Point defects in crystals that contain zinc: maximum atomic spin moment and maximum gap near the Fermi level

10 point defects in crystals that contain zinc with their maximum atomic spin moment and maximum gap near the Fermi level, calculated with PBEsol in GPAW.

| crystal | crystal structure | defect | max. spin moment of an atom (μB) | max. gap near the Fermi level (eV) |
|---|---|---|---|---|
| Mg2Zn3O5 | I-4m2 | Zn vacancy (site 1 of 2), cell of 49 atoms | 0.2 | 1.491 |
| K3ZnH5 | I4/mcm | K vacancy (10-fold site), cell of 35 atoms | 0.0 | 3.665 |
| Zn4SeS3 | Pm | 6.25% In | 0.2 | 1.252 |
| MgZnO2 | R-3m | Au-doped, cell of 28 atoms | 0.5 | 0.394 |
| MgZn3O4 | Pm | Ni-doped, cell of 32 atoms | 1.5 | 0.467 |
| MgZn2O3 | P31m | Ag-doped, cell of 36 atoms | 0.3 | 0.974 |
| Zn2SeS | R3m | In-doped, cell of 28 atoms | 0.2 | 0.955 |
| ZnSe | zinc blende | In-doped, cell of 32 atoms | 0.1 | 0.964 |
| ZnCd2Te3 | I-4m2 | Mn-doped, cell of 30 atoms | 4.1 | 0.699 |
| Zn3MoN4 | Pmn2_1 | C-doped, cell of 32 atoms | 0.1 | 1.709 |

- The K vacancy in K3ZnH5 tops the table in maximum gap near the Fermi level with 3.665 eV, and Au-doped MgZnO2 comes last with 0.394 eV.
- Crystals with a larger maximum gap near the Fermi level mostly have a smaller maximum atomic spin moment.
- The Zn vacancy in Mg2Zn3O5 and In-doped ZnSe go against this. The Zn vacancy in Mg2Zn3O5 has the larger maximum gap near the Fermi level (1.491 eV against 0.964 eV) but a larger maximum atomic spin moment (0.2 μB against 0.1 μB).